Using PBEsol in VASP, we computed the volumes per atom of 9 crystals of two elements. The table summarizes these results. The mean atomic mass follows from the composition. It is not an output of the calculations.

```
crystal  structure  volume per atom (Å³)  mean atomic mass (u)
GeC3          Imm2                 8.594                    27
NiCu          C2/m                10.797                    61
FeNi     CsCl type                11.025                    57
PtRu2        P-62m                13.866                   132
TiRh       WC type                14.584                    75
AuPt     CsCl type                16.001                   196
Zr5Si3    P6_3/mcm                18.791                    68
DyAl     CsCl type                22.532                    95
CsBa3        Fm-3m                64.881                   136
```

CsBa3 has the largest volume per atom in the table, at 64.881 Å³. GeC3 has the smallest, at 8.594 Å³. We observe a positive trend between the mean atomic mass and the volume per atom. Exceptions may occur. The trend does not hold for PtRu2 and Zr5Si3. PtRu2 has a mean atomic mass of 132 u, which is higher than the 68 u of Zr5Si3. Its volume per atom of 13.866 Å³ is still smaller than the 18.791 Å³ of Zr5Si3. AuPt and DyAl form one more exception. The higher mean atomic mass belongs to AuPt (196 u, compared with 95 u for DyAl). The volume per atom of AuPt, at 16.001 Å³, is smaller than the 22.532 Å³ found for DyAl.